Crystals of four elements: minimum optical phonon frequency and Debye temperature

We calculate the minimum optical phonon frequency and Debye temperature of 10 crystals of four elements. We use PET-OMat-S and run the calculations in UPET 0.3.1. The table below shows the results. The formula fixes the mean atomic mass. The calculations do not produce it.

| crystal | min. optical phonon at Γ (cm⁻¹) | mean atomic mass (u) | elastic Debye temperature (K) |
|---|---|---|---|
| HfPtRuSi2 (I-4m2) | 66.73 | 106 | 363.1 |
| Al6CoAg4Pt (P4/mmm) | 19.34 | 71 | 221.2 |
| Ti2TaNi3Ge3 (Amm2) | 80.49 | 75 | 384.5 |
| MgZnTe2O8 (P2) | 121.51 | 39 | 489.6 |
| Zr2Hf3C4N (Cm) | 119.19 | 78 | 575.1 |
| Ni2PtSi2Ge (Pm) | 65.27 | 74 | 332.3 |
| Hf2TiCN2 (Imm2) | 135.01 | 74 | 558.5 |
| Hf2TiNb2C5 (I4mm) | 97.58 | 65 | 635.8 |
| GdYPt2Sn2 (R3m) | 43.16 | 146 | 155.7 |
| In2CuAuSn4 (P-3m1) | 32.60 | 121 | 129.1 |

The minimum optical phonon frequency and the Debye temperature tend to rise together. A higher minimum optical phonon frequency usually goes with a higher Debye temperature. An exception is MgZnTe2O8 against Hf2TiNb2C5. Its minimum optical phonon frequency is higher (121.51 cm⁻¹ against 97.58 cm⁻¹), yet its Debye temperature is lower (489.6 K against 635.8 K). The Debye temperature of Hf2TiNb2C5 is 635.8 K. This is the highest value here. The lowest value belongs to In2CuAuSn4, at 129.1 K.